Lattice parameter a and density across crystals with the bcc structure

This memo reports lattice parameter a and density for 9 crystals with the bcc structure. All values come from PBEsol calculations in VASP 6.6.1.

| crystal | a (Å) | density (g/cm³) |
|---|---|---|
| F | 2.636 | 3.4 |
| Cu | 2.837 | 9.2 |
| Gd | 3.938 | 8.4 |
| B | 2.298 | 3.0 |
| Cl | 3.380 | 3.0 |
| Pb | 3.893 | 11.7 |
| Zn | 3.065 | 7.5 |
| Sr | 4.671 | 2.9 |
| Ce | 3.657 | 9.5 |

The lattice parameter a gives no useful indication of the density here. At 4.671 Å, the lattice parameter a of Sr is the largest in the set. B has the smallest, 2.298 Å.